Calculations with PBEsol in VASP 6.6.1 gave the defect formation energy and maximum shift of a host atom of 9 point defects in crystals that contain carbon. The table below shows the results.

<table>
<tr><th>crystal</th><th>crystal structure</th><th>defect</th><th>defect formation energy (eV)</th><th>max. shift of a host atom (Å)</th></tr>
<tr><td>Si5SnC6</td><td>P3m1</td><td>Si vacancy (site 2 of 5), cell of 47 atoms</td><td>7.22</td><td>0.307</td></tr>
<tr><td>Si4Ge2SnC3</td><td>P3m1</td><td>Si-on-C antisite (next to 3 Si and 1 Sn), cell of 30 atoms</td><td>−1.04</td><td>0.308</td></tr>
<tr><td>Nb2WCN2</td><td>P3m1</td><td>N vacancy (next to 6 Nb), cell of 23 atoms</td><td>4.66</td><td>0.017</td></tr>
<tr><td>WC</td><td>WC type</td><td>C vacancy, cell of 35 atoms</td><td>2.82</td><td>0.026</td></tr>
<tr><td>Hf2Ti2CN3</td><td>R-3m</td><td>C vacancy, cell of 31 atoms</td><td>1.19</td><td>0.115</td></tr>
<tr><td>HfTiCN</td><td>R3m</td><td>Hf-on-Ti antisite, cell of 28 atoms</td><td>−0.14</td><td>0.042</td></tr>
<tr><td>Ta3SiC4</td><td>P-43m</td><td>Ta vacancy, cell of 31 atoms</td><td>3.94</td><td>0.210</td></tr>
<tr><td>ZrHf4C5</td><td>R-3m</td><td>Hf vacancy (site 1 of 2), cell of 29 atoms</td><td>9.97</td><td>0.112</td></tr>
<tr><td>Hf4TaC5</td><td>I4/m</td><td>C vacancy (next to 5 Hf and 1 Ta), cell of 29 atoms</td><td>1.19</td><td>0.119</td></tr>
</table>

The defect formation energy of the Hf vacancy in ZrHf4C5 is 9.97 eV. This is the highest value in the table. The defect formation energy of the Si-on-C antisite in Si4Ge2SnC3 is the lowest, at −1.04 eV. These crystals show no clear trend in the defect formation energy with the maximum shift of a host atom. A similar maximum shift of a host atom does not mean a similar defect formation energy. The Si vacancy in Si5SnC6 and the Si-on-C antisite in Si4Ge2SnC3 have a maximum shift of a host atom of 0.307 Å and 0.308 Å, but a defect formation energy of 7.22 eV and −1.04 eV.

The energies refer to neutral defects, with atoms exchanged with the pure elements.